Computed elastic constant C12 and shear modulus for crystals of space group Pm-3m

We consider 13 crystals of space group Pm-3m. Their elastic constant C12 and shear modulus were calculated at the PBEsol level with VASP 6.6.1 and are listed in the table.

```
crystal    C12 (GPa)  shear modulus (GPa)
Ti4C3N        123.92                207.1
Hf3VC4        113.03                190.8
Cr3InN        137.78                125.2
MgNi3O4       140.16                 95.5
AlFe3H        176.88                 68.7
Y3PbC          34.68                 63.9
Sc3MoN         87.43                 59.3
V3CdN         188.06                 51.3
La3PbC         30.44                 41.9
La3MgO         36.90                 34.4
CaSn3Se3S      14.70                 29.5
Ba3PN          17.64                 27.7
Ca3AsBr3       11.58                 24.4
```

As a rule, though not without exceptions, the crystals with the higher shear moduli also show the higher elastic constants C12. An example that departs from the trend is Hf3VC4. Its shear modulus of 190.8 GPa lies above the 51.3 GPa of V3CdN, yet its elastic constant C12 is lower: 113.03 GPa against 188.06 GPa. One more departure from the trend concerns Ti4C3N and AlFe3H, where the crystal with the higher shear modulus, Ti4C3N at 207.1 GPa against 68.7 GPa, does not have the expected elastic constant C12: its value of 123.92 GPa is lower than the 176.88 GPa found for AlFe3H. The values of the elastic constant C12 span a range between Ca3AsBr3, at 11.58 GPa, and V3CdN, at 188.06 GPa.